Volume per atom and effective hole mass across crystals of space group Fdd2

Here we have 19 crystals of space group Fdd2, and the table gives their volume per atom and effective hole mass as we calculate them with PBEsol in VASP 6.6.1.

| crystal | volume per atom (Å³) | hole mass (mₑ) |
|---|---|---|
| NaLiH4N2 | 9.044 | 1.16 |
| In2O3 | 12.254 | 1.03 |
| Ag2O3 | 12.327 | 2.78 |
| Au2O3 | 13.115 | 2.05 |
| As2O3 | 17.747 | 1.32 |
| ZnPCN | 17.863 | 1.29 |
| Sb2O3 | 20.950 | 1.04 |
| Au2GeS3 | 21.450 | 0.86 |
| Ca3P4 | 21.581 | 1.15 |
| Ta2Te2S9 | 23.594 | 1.04 |
| TiP2S6 | 25.735 | 1.36 |
| Ta2Te2Se9 | 26.603 | 0.79 |
| HfP2S6 | 27.068 | 1.49 |
| Sr3As4 | 27.774 | 0.90 |
| P2Se5 | 28.164 | 0.83 |
| Ba3P4 | 28.864 | 0.97 |
| As2Se5 | 29.361 | 0.94 |
| SnSe2 | 30.266 | 0.32 |
| NaBiTe2 | 31.784 | 0.66 |

Effective hole mass and volume per atom tend to pull in opposite directions here: a larger effective hole mass usually comes with a smaller volume per atom. Not every pair follows it. HfP2S6 has an effective hole mass of 1.49 mₑ and In2O3 one of 1.03 mₑ, but the volume per atom of HfP2S6 is 27.068 Å³, which is larger than the 12.254 Å³ of In2O3. The same thing happens with TiP2S6 and Sb2O3. Going from Sb2O3 to TiP2S6, the effective hole mass rises from 1.04 mₑ to 1.36 mₑ, and still the volume per atom of TiP2S6, at 25.735 Å³, is larger than the 20.950 Å³ of Sb2O3. Compare NaLiH4N2 and Ca3P4. Their effective hole mass is nearly equal (1.16 mₑ and 1.15 mₑ), while their volume per atom is clearly apart (9.044 Å³ and 21.581 Å³).